In the table that follows, each of 17 crystals of four elements is listed with its Debye temperature, longitudinal speed of sound and volume per atom, as calculated in SevenNet 0.13.0 with SevenNet-l3i5.

```
crystal,elastic Debye temperature (K),longitudinal speed of sound (km/s),volume per atom (Å³)
Mg2Sc3AlO8 (R-3m),669.7,8.3,11.633
Sr3ZrTi2O9 (P-3m1),594.6,7.4,13.072
Si3GeSn2N8 (Pm),502.5,7.2,12.927
Al2Ga4PN5 (P1),544.3,7.0,12.547
LuTiSi2O7 (C2/c),443.1,6.6,12.044
Y4ZrHf3O14 (R-3m),508.3,6.5,13.325
Ba2TaAlO6 (Fm-3m),491.7,6.2,13.074
Gd4LuSc3O12 (P-1),446.2,5.9,13.081
Zn2SiGeP4 (I-4),367.3,5.6,19.971
MgZnCd4O6 (Cm),286.3,4.9,15.322
ScFeBi2O6 (R3),343.5,4.7,13.447
LiTi2SbS6 (R3),282.3,4.6,20.056
LaTaTe2O2 (R-3m),231.2,4.3,20.792
Zn3Cd2Se2S3 (R3m),229.7,4.2,23.958
Zn3CdSe3S (R3m),226.6,4.1,24.236
BaSrCl2F2 (Imma),239.4,3.9,22.484
ZnHg4Te4Se (I-4),141.7,2.8,34.099
```

Of all the crystals in the table, Mg2Sc3AlO8 has the highest Debye temperature, 669.7 K, and ZnHg4Te4Se the lowest, 141.7 K. If we order the crystals by longitudinal speed of sound, the Debye temperature mostly increases along the list, so a higher longitudinal speed of sound tends to come with a higher Debye temperature. A case that runs against it is LuTiSi2O7, whose longitudinal speed of sound of 6.6 km/s exceeds the 6.2 km/s of Ba2TaAlO6, while its Debye temperature of 443.1 K is lower than the value for Ba2TaAlO6, 491.7 K. A second exception appears when Zn3Cd2Se2S3 is compared with BaSrCl2F2. Zn3Cd2Se2S3 has the higher longitudinal speed of sound (4.2 km/s against 3.9 km/s), yet its Debye temperature of 229.7 K is lower than the 239.4 K found for BaSrCl2F2. Among the crystals, 3 contain selenium. Their mean Debye temperature is 199.3 K, against 425.0 K for the others.